# Crystals of two elements: calculated density of states near the Fermi level and Fermi velocity

For 11 crystals of two elements, the density of states near the Fermi level and Fermi velocity were calculated with PBE. The program used was CP2K. The table below shows the results. The mean atomic mass in the table is not a result of the calculations. It follows directly from the chemical formula.

| crystal | DOS within 0.2 eV of the Fermi level (states/eV per atom) | mean Fermi velocity (×10⁵ m/s) | mean atomic mass (u) |
|---|---|---|---|
| TiPd (CsCl type) | 1.585 | 3.52 | 77.14 |
| ScNb3 (P2/m) | 1.361 | 3.00 | 80.92 |
| NaS (CsCl type) | 0.957 | 4.66 | 27.52 |
| PtRu2 (I4/mmm) | 0.902 | 5.36 | 132.41 |
| TiMo3 (P4/mmm) | 0.799 | 5.41 | 83.93 |
| VPt2 (Immm) | 0.713 | 4.51 | 147.03 |
| AlMo (Cmmm) | 0.579 | 6.67 | 61.47 |
| AlW (P4/mmm) | 0.556 | 7.54 | 105.41 |
| MgIn3 (Cu3Au type) | 0.411 | 12.48 | 92.19 |
| YO (rock salt) | 0.399 | 8.59 | 52.45 |
| HgPd (P4/mmm) | 0.280 | 9.43 | 153.50 |

The table shows a tendency for the Fermi velocity to decrease as the density of states near the Fermi level increases. Some crystals do not fit this tendency. PtRu2 and VPt2 do not follow this tendency. PtRu2 has the higher density of states near the Fermi level (0.902 states/eV per atom against 0.713 states/eV per atom), but its Fermi velocity is higher (5.36 ×10⁵ m/s against 4.51 ×10⁵ m/s). The Fermi velocity is highest for MgIn3, at 12.48 ×10⁵ m/s, and lowest for ScNb3, at 3.00 ×10⁵ m/s.